Computed ionisation energy, electron affinity and band gap, films that contain zinc

The table below gives calculated ionisation energy, electron affinity and band gap for 8 films that contain zinc, obtained with HISS as implemented in the unnamed plane-wave code. Structures were taken as relaxed with HSE06 prior to the calculations reported here.

```
crystal          crystal structure    film  ionisation energy (eV)  electron affinity (eV)  band gap (eV)
Sr2ZnAsP(110)               Cmc2_1  12.2 Å                    3.08                     1.7            1.4
ZnCN2(110)                   I-42d  15.5 Å                    7.38                     2.3            5.1
TiZnO3(10-11)                  R-3  12.5 Å                    8.39                     3.0            5.4
ZnSiO3(11-20)                  R-3   7.1 Å                    8.79                     3.1            5.7
MgZn2P2(11-20)               P-3m1   9.8 Å                    5.13                     3.6            1.5
Zn3Hg2Se5(100)                Imm2   6.2 Å                    6.38                     3.9            2.5
ZnAlPS(11-20)                  R3m   5.7 Å                    6.41                     4.2            2.2
Mg2ZnCdSe4(100)              I-42m  11.8 Å                    6.98                     5.1            1.8
```

At 5.7 eV, the band gap of ZnSiO3(11-20) is the largest in the table, whereas that of Sr2ZnAsP(110), at 1.4 eV, is the smallest. As a rule, though not without exception, a higher ionisation energy is accompanied by a larger band gap in this set.

Mg2ZnCdSe4(100) and Zn3Hg2Se5(100) go against this tendency. The ionisation energy of Mg2ZnCdSe4(100) is higher (6.98 eV compared with 6.38 eV), but its band gap, at 1.8 eV, is smaller than the 2.5 eV of Zn3Hg2Se5(100). The mean band gap is 1.7 eV for the 3 crystals that contain phosphorus and 4.1 eV for those that do not.